Calculated elastic constant C44, shear modulus and density of crystals that contain tantalum

For 15 crystals that contain tantalum, we worked out the elastic constant C44, shear modulus and density. The method was PET-OMat-S, and the program was UPET. The table shows the values.

```
crystal,structure,C44 (GPa),shear modulus (GPa),density (g/cm³)
LaTaP2Cl2,R-3m,26,10.34,5.403
Ta3Si3Ge5C,P3m1,27,16.95,6.832
TaGe2B,P3m1,31,35.14,8.019
TaNb4C2N3,P-6m2,145,172.59,9.055
TaAgN2,R-3m,11,50.70,9.615
TaCrMo4N6,P3m1,255,191.94,9.730
Ta2Nb2WGe5,R-3m,94,32.66,10.039
TaNbNi6,P4/mmm,62,53.93,10.436
TaW2Si3Ge3,I4mm,147,135.16,10.562
ZrTaCN,P4/mmm,123,158.36,10.600
Ta2Nb3CN4,I4/mmm,77,125.50,10.605
Ta2NbC3,P-62c,122,121.39,11.023
TiTa2Co8W,P3m1,73,97.33,11.924
TaCo6W,P4/mmm,169,128.82,12.629
Ta2NbRu3,P4/mmm,69,71.58,12.973
```

The highest elastic constant C44 belongs to TaCrMo4N6, with 255 GPa. The lowest elastic constant C44 belongs to TaAgN2, with 11 GPa. There is a trend in the table. Crystals with a higher shear modulus tend to have a higher elastic constant C44.

An exception is TaNbNi6. Its shear modulus is higher than that of Ta2Nb2WGe5, at 53.93 GPa against 32.66 GPa. Its elastic constant C44 is lower, though, at 62 GPa against 94 GPa. One more exception is TaNb4C2N3 compared with TaCo6W. Its shear modulus is higher, 172.59 GPa against 128.82 GPa. Its elastic constant C44 is lower, 145 GPa against 169 GPa.